# Computed formation energy and Fermi velocity in crystals of space group R3m

For 11 crystals of space group R3m I calculated the formation energy and Fermi velocity with PBEsol, using CP2K, and the following table sets out the results. I have included the mean atomic mass, but it was not calculated in the same sense as the other columns. It comes from the formula alone.

| crystal | mean atomic mass (u) | formation energy (eV/atom) | mean Fermi velocity (×10⁵ m/s) |
|---|---|---|---|
| YAuSeO | 95 | -1.4853 | 2.71 |
| Ti2GaN | 45 | -1.3658 | 3.42 |
| Ti2AlN | 34 | -1.3152 | 3.51 |
| HfVN2 | 64 | -1.2866 | 2.63 |
| Ti2InN | 56 | -1.2406 | 2.60 |
| HfWCN | 97 | -0.8844 | 6.85 |
| WMoN | 98 | -0.3369 | 4.09 |
| CrCdTe2 | 105 | -0.0560 | 3.51 |
| CdSiP2 | 51 | -0.0282 | 3.65 |
| VGe2B | 52 | 0.1932 | 5.19 |
| VGe2Sb | 79 | 0.2159 | 2.57 |

At one end of the range in Fermi velocity stands HfWCN with 6.85 ×10⁵ m/s, at the other VGe2Sb with 2.57 ×10⁵ m/s. Knowing the Fermi velocity of a crystal in this table tells us little about its formation energy. With 2.60 ×10⁵ m/s and 2.57 ×10⁵ m/s, Ti2InN and VGe2Sb are almost equal in Fermi velocity. Their formation energy, however, is -1.2406 eV/atom and 0.2159 eV/atom. Going down the group in the series Ti2AlN 3.51 ×10⁵ m/s, Ti2GaN 3.42 ×10⁵ m/s, Ti2InN 2.60 ×10⁵ m/s, the Fermi velocity falls at every step.